Comparing elastic constant C11, shear modulus, elastic constant C12 and elastic constant C13 among crystals that contain indium

In this example we consider 9 crystals that contain indium. For each of them the elastic constant C11, shear modulus, elastic constant C12 and elastic constant C13 were calculated at the PBEsol level using GPAW 26.7.0, and the results are collected in the following table.

| crystal | structure | C11 (GPa) | shear modulus (GPa) | C12 (GPa) | C13 (GPa) |
|---|---|---|---|---|---|
| In2PN | P-4m2 | 153.3 | 36.0 | 48.25 | 74 |
| In3SbAs2 | I-4m2 | 89.4 | 24.3 | 25.42 | 41 |
| ScInN2 | R-3m | 389.8 | 111.9 | 115.28 | 104 |
| In4SbP3 | I-42m | 86.3 | 29.0 | 47.74 | 48 |
| MnInBr3 | R3m | 46.7 | 12.1 | 21.16 | 19 |
| AlInBiP | P3m1 | 89.0 | 24.5 | 40.40 | 28 |
| YInN2 | P4/mmm | 318.9 | 107.6 | 76.56 | 97 |
| LiInSe2 | P3m1 | 58.5 | 11.3 | 31.69 | 18 |
| In4GeBi2Te | I-42m | 53.7 | 16.8 | 32.03 | 32 |

In most cases, a crystal whose elastic constant C13 is higher also has a shear modulus that is higher. Not every crystal fits this picture. For In3SbAs2 the elastic constant C13 is 41 GPa, which is higher than the 28 GPa of AlInBiP, but for AlInBiP the shear modulus is 24.5 GPa, and that of In3SbAs2, 24.3 GPa, is lower. Of the crystals in the table, 3 contain nitrogen. Their mean elastic constant C13 is 92 GPa, whereas the remaining crystals have a mean of 31 GPa.